For 12 crystals that contain tungsten we have calculated the density, bulk modulus, shear modulus and minimum optical phonon frequency with EAM, using LAMMPS, and the results are collected in the following table.

<table>
<tr><th>crystal</th><th>structure</th><th>density (g/cm³)</th><th>bulk modulus (GPa)</th><th>shear modulus (GPa)</th><th>min. optical phonon at Γ (cm⁻¹)</th></tr>
<tr><td>W4Mo3</td><td>C2/m</td><td>15.295</td><td>291.51</td><td>142.1</td><td>135.20</td></tr>
<tr><td>CoW15</td><td>Pm-3m</td><td>18.619</td><td>287.27</td><td>147.8</td><td>118.20</td></tr>
<tr><td>TaWMo2</td><td>P2/m</td><td>14.243</td><td>260.89</td><td>115.1</td><td>107.93</td></tr>
<tr><td>Ta2WMo</td><td>Immm</td><td>15.911</td><td>234.16</td><td>97.7</td><td>106.88</td></tr>
<tr><td>WMo3</td><td>Pmma</td><td>12.432</td><td>282.95</td><td>131.8</td><td>105.02</td></tr>
<tr><td>Ta2WMo3</td><td>Amm2</td><td>14.097</td><td>250.78</td><td>105.6</td><td>93.21</td></tr>
<tr><td>Ta2W3</td><td>C2/m</td><td>18.275</td><td>258.20</td><td>114.4</td><td>91.72</td></tr>
<tr><td>Ag3W5</td><td>C2/m</td><td>15.215</td><td>242.89</td><td>87.1</td><td>91.02</td></tr>
<tr><td>TaW3</td><td>Ama2</td><td>17.828</td><td>240.79</td><td>110.1</td><td>89.49</td></tr>
<tr><td>Ta2W2Mo3</td><td>C2/m</td><td>14.806</td><td>255.25</td><td>113.7</td><td>80.39</td></tr>
<tr><td>Ta3AgW4</td><td>Pm</td><td>16.941</td><td>228.85</td><td>95.7</td><td>62.54</td></tr>
<tr><td>AgW2</td><td>Fmmm</td><td>15.635</td><td>202.56</td><td>82.6</td><td>54.18</td></tr>
</table>

A higher minimum optical phonon frequency mostly goes together with a higher bulk modulus in this table, although some crystals depart from this. Compare Ta2WMo with Ta2W2Mo3. The minimum optical phonon frequency is 106.88 cm⁻¹ for Ta2WMo and 80.39 cm⁻¹ for Ta2W2Mo3, so that of Ta2WMo is higher. Even so, the bulk modulus of Ta2WMo, 234.16 GPa, is lower than that of Ta2W2Mo3, 255.25 GPa.